The table below lists 8 point defects in crystals that contain chromium with their maximum atomic spin moment, distance to the site's neighbours and change in volume per atom, all calculated with PBEsol in Quantum ESPRESSO.

| crystal | crystal structure | defect | max. spin moment of an atom (μB) | mean distance to neighbours (Å) | change in volume (%) |
|---|---|---|---|---|---|
| KCr2TlF6 | Fm-3m | Pb-doped, cell of 40 atoms | 3.2 | 2.79 | 0.874 |
| CrAsBr | R3m | 25% Si | 2.4 | 2.41 | −0.333 |
| Cr2CuSe4 | spinel | Zn-doped, cell of 28 atoms | 2.7 | 2.41 | 1.480 |
| Cr2CdS4 | spinel | 12.5% Co | 2.7 | 2.28 | −1.533 |
| Ti3CrN4 | P4/mmm | B-doped, cell of 32 atoms | 1.9 | 2.13 | 1.113 |
| ZrTi3Cr2N6 | P2/m | 16.7% C | 1.8 | 2.10 | 0.720 |
| CrN | I4/mmm | B-doped, cell of 32 atoms | 1.9 | 2.02 | −0.030 |
| Li2CrF6 | P4_2/mnm | Sb-doped, cell of 36 atoms | 1.9 | 1.91 | 2.906 |

There is a tendency for the distance to the site's neighbours to be larger where the maximum atomic spin moment is larger. The trend breaks for Sb-doped Li2CrF6 and ZrTi3Cr2N6 with 16.7% C. Although Sb-doped Li2CrF6 has the larger maximum atomic spin moment of the two (1.9 μB and 1.8 μB), its distance to the site's neighbours is smaller, at 1.91 Å against 2.10 Å. Of these crystals, 3 contain nitrogen. Their mean maximum atomic spin moment is 1.9 μB, while the others have a mean of 2.6 μB.